**Table of minimum direct gaps: crystals of four elements**

Using FLEUR at the WC level, I obtained the minimum direct gaps of 13 crystals of four elements, as listed below. Before these calculations, I relaxed the crystal structures with PBE. I did not calculate the mean atomic mass. It is fixed by the chemical formula alone.

| crystal | structure | minimum direct gap (eV) | mean atomic mass (u) |
|---|---|---|---|
| Zn2Hg3PbS6 | P3m1 | 0.162 | 94.3 |
| ScAl2BiO6 | R3 | 2.845 | 40.4 |
| Ba2MgWO6 | Fm-3m | 2.871 | 57.9 |
| MgCd2SnO4 | P4mm | 0.940 | 54.0 |
| Rb2Sr2I3Cl3 | Pmmm | 3.742 | 83.3 |
| Ba2SnPbO6 | C2/m | 0.363 | 69.7 |
| ScAl2GaN4 | P4mm | 0.729 | 28.1 |
| MgZn2SeS2 | P3m1 | 1.448 | 49.7 |
| Sc2GaInO6 | P-3m1 | 1.914 | 37.0 |
| MgCdTeS | P3m1 | 0.530 | 74.1 |
| ScZnInC2 | P-4m2 | 0.225 | 49.8 |
| MgCdSeS | P3m1 | 1.229 | 61.9 |
| ZrHfPb2O6 | P4/mmm | 2.265 | 78.0 |

The minimum direct gap is largest for Rb2Sr2I3Cl3, with 3.742 eV, and smallest for Zn2Hg3PbS6, with 0.162 eV. I looked for a connection between the minimum direct gap and the mean atomic mass but see none that is clear. The mean minimum direct gap is 0.612 eV among the 3 crystals that contain zinc and 1.743 eV among the others.